Distance to the site's neighbours, substitution energy and change in volume per atom in a set of point defects in crystals that contain scandium

The following table gives calculated values for the distance to the site's neighbours, substitution energy and change in volume per atom of 16 point defects in crystals that contain scandium. All values come from PET-MAD-S 1.6 calculations performed in UPET.

```
crystal    crystal structure                                                             defect  mean distance to neighbours (Å)  substitution energy (eV)  change in volume (%)
Sc6In2CN               Fm-3m                                         Pb-doped, cell of 40 atoms                            3.205                      0.06                 0.041
Sc                       fcc                                         Ta-doped, cell of 27 atoms                            3.192                      0.73                -1.926
ScIr2            cubic Laves                                         Hf-doped, cell of 24 atoms                            3.081                      0.27                -0.023
ScS                     R-3m  Se-doped, +3% biaxial strain in the (111) plane, cell of 32 atoms                            2.727                      0.63                 0.571
ScInSe2                  R3m                                          P-doped, cell of 28 atoms                            2.668                      1.35                -0.057
Sc2AlSi2              P4/mbm                                         Ge-doped, cell of 30 atoms                            2.652                      0.71                 0.110
Sc2C               CdI2 type                                         Na-doped, cell of 27 atoms                            2.574                      2.23                 2.949
Sc3AlN4                 Cmmm                                         Ge-doped, cell of 32 atoms                            2.407                      8.29                 5.476
ScAl2InN4                R3m                                         Hg-doped, cell of 32 atoms                            2.362                      3.55                 0.705
Sc2GaN3               Cmc2_1                                         Cd-doped, cell of 36 atoms                            2.326                      5.35                 1.026
YSc2InN4              I4/mmm                                         Ga-doped, cell of 32 atoms                            2.312                      4.48                -0.325
YSc5N6                 P-3m1                                         Zr-doped, cell of 36 atoms                            2.241                     -0.08                 0.573
Sc3GaInN5                 Cm                                         Zr-doped, cell of 30 atoms                            2.223                      0.13                 0.993
Sc4AlN5                 I4/m                                         Sn-doped, cell of 30 atoms                            2.213                      4.94                 0.639
YSc2N3                  Immm                                         Al-doped, cell of 30 atoms                            2.212                      2.59                -1.289
ScInN2                  R-3m                                         Al-doped, cell of 28 atoms                            2.143                      2.43                -1.693
```

- No clear relation between the change in volume per atom and the substitution energy appears in this table.
- Among the crystals in the table, Ge-doped Sc3AlN4 has the largest change in volume per atom, at 5.476 %, while Ta-doped Sc has the smallest, at -1.926 %.
- The 4 crystals that contain aluminium have a mean change in volume per atom of 1.732 %, compared with 0.070 % for the others.

Each defect is taken to be neutral, and its energy is for atoms exchanged with the pure elements.